The table gives the elastic constant C44, elastic constant C33 and minimum optical phonon frequency of 8 crystals of space group R3m, all of which I computed at the PET-OMAD-S level using UPET 0.3.1.

| crystal | C44 (GPa) | C33 (GPa) | min. optical phonon at Γ (cm⁻¹) |
|---|---|---|---|
| TiRuCN | 33.40 | 358.27 | 165 |
| Ta3Al2Si2C3 | 85.98 | 331.69 | 47 |
| Si9Sn5 | 28.42 | 123.93 | 29 |
| GaIn4Sb3As2 | 19.08 | 85.91 | 26 |
| HgSiSb2 | 16.67 | 76.87 | 32 |
| Hg2TeSe | 10.23 | 73.75 | 15 |
| CaZnGaPt | 21.26 | 66.03 | 85 |
| LiAlPI | 7.39 | 37.18 | 68 |

In general, the elastic constant C33 is higher where the elastic constant C44 is higher, although the trend is not strict. An exception: CaZnGaPt has a higher elastic constant C44 than HgSiSb2 (21.26 GPa against 16.67 GPa), yet its elastic constant C33 of 66.03 GPa is lower than the 76.87 GPa of HgSiSb2. TiRuCN shows the highest elastic constant C33 in the table, 358.27 GPa, while LiAlPI shows the lowest, 37.18 GPa.